**Films that contain oxygen: ionisation energy, electron affinity and band gap**

Below are the ionisation energy, electron affinity and band gap of 11 films that contain oxygen. All values were calculated with HSEsol, using the unnamed plane-wave code. Before these calculations, the structures were relaxed with r2SCAN.

| crystal | crystal structure | film | ionisation energy (eV) | electron affinity (eV) | band gap (eV) |
|---|---|---|---|---|---|
| Cs2O(11-20) | R-3m | 10.3 Å | 2.8 | 1.1 | 1.69 |
| MgZn4O5(100) | C2/m | 8.7 Å | 5.5 | 4.7 | 0.83 |
| MgZnO2(010) | C2/m | 6.0 Å | 5.8 | 3.2 | 2.56 |
| CdO(001) | P4_2/mnm | 7.2 Å | 6.6 | 4.8 | 1.76 |
| MgTiO3(0001) | R-3 | 13.9 Å | 6.8 | 1.6 | 5.25 |
| Mg3Zn2CdO6(10-10) | P31m | 10.0 Å | 6.9 | 3.6 | 3.30 |
| LiNbO3(001) | C2/c | 4.9 Å | 7.4 | 2.9 | 4.49 |
| TiZnO3(0001) | R-3 | 13.8 Å | 7.4 | 2.6 | 4.80 |
| TaVO5(010) | P2_1/m | 9.3 Å | 7.5 | 4.8 | 2.67 |
| ThSiO4(110) | I4_1/amd | 10.1 Å | 8.1 | 2.3 | 5.76 |
| NaIO4(001) | I4_1/a | 8.5 Å | 9.6 | 5.4 | 4.15 |

- In most cases, a crystal whose band gap is larger also has a higher ionisation energy.
- An exception: MgTiO3(0001), with a larger band gap than TaVO5(010) (5.25 eV against 2.67 eV), has an ionisation energy of 6.8 eV, which is lower than the 7.5 eV of TaVO5(010).
- In the table, ThSiO4(110) has the largest band gap, at 5.76 eV, and MgZn4O5(100) has the smallest band gap, at 0.83 eV.